We report the elastic constant C44 and lattice parameter a of 7 crystals of space group P3m1 that contain phosphorus, calculated at the LDA level with VASP 6.6.1.

| crystal | C44 (GPa) | a (Å) |
|---|---|---|
| B3SbAsP | 105.1 | 3.4140 |
| Ga3AsP2 | 46.3 | 3.8650 |
| Al2GaInP4 | 34.5 | 3.8964 |
| Ga3As2P | 43.2 | 3.9165 |
| Al2InP3 | 36.5 | 3.9390 |
| Al3SbAsP | 32.4 | 4.0527 |
| In3AsP2 | 27.8 | 4.1712 |

The highest elastic constant C44 in the table belongs to B3SbAsP (105.1 GPa), the lowest to In3AsP2 (27.8 GPa). A larger lattice parameter a mostly goes with a lower elastic constant C44, though not in every case. Compared with Al2GaInP4, Ga3As2P has a larger lattice parameter a (3.9165 Å versus 3.8964 Å) and yet a higher elastic constant C44 (43.2 GPa versus 34.5 GPa). On average, elastic constant C44 is 32.9 GPa for the 3 crystals that contain indium and 56.8 GPa for the rest.